**Calculated formation energy, volume per atom and density, crystals that contain antimony**

Runs in the unnamed plane-wave code with PBE gave the formation energy, volume per atom and density of the 10 crystals that contain antimony listed in the table. The column for mean atomic mass came from the chemical formula alone, not from any calculation.

```
crystal               formation energy (eV/atom)  mean atomic mass (u)  volume per atom (Å³)  density (g/cm³)
MgGeSb2 (Pna2_1)                           -0.07                 85.11                 32.44             4.36
NiSb3 (Im-3)                               -0.14                105.99                 24.77             7.10
YCd4SbS2O2 (P4/mmm)                        -0.79                 75.64                 21.84             5.75
Al2GaInSb4 (Cm)                            -0.14                 90.69                 31.59             4.77
FeSbO4 (I-4m2)                             -1.27                 40.27                 12.81             5.22
Na2Sb2S3O3 (R3)                            -0.79                 43.37                 19.30             3.73
Al3In3Sb2AsP3 (P31m)                       -0.22                 69.73                 26.86             4.31
CaSb2O6 (P-31m)                            -1.85                 42.18                 13.91             5.04
Li2BSb (Heusler)                            0.39                 36.61                 15.19             4.00
Ta4SbAs3O16 (P2)                           -2.14                 55.26                 13.85             6.62
```

The table showed a tendency for the mean atomic mass to be higher in crystals whose volume per atom was larger. One case ran the other way: MgGeSb2, with the larger volume per atom (32.44 Å³ against 24.77 Å³ for NiSb3), had a mean atomic mass of 85.11 u, lower than the 105.99 u of NiSb3. The 5 crystals that contain oxygen had a mean volume per atom of 16.34 Å³. The others had a mean of 26.17 Å³.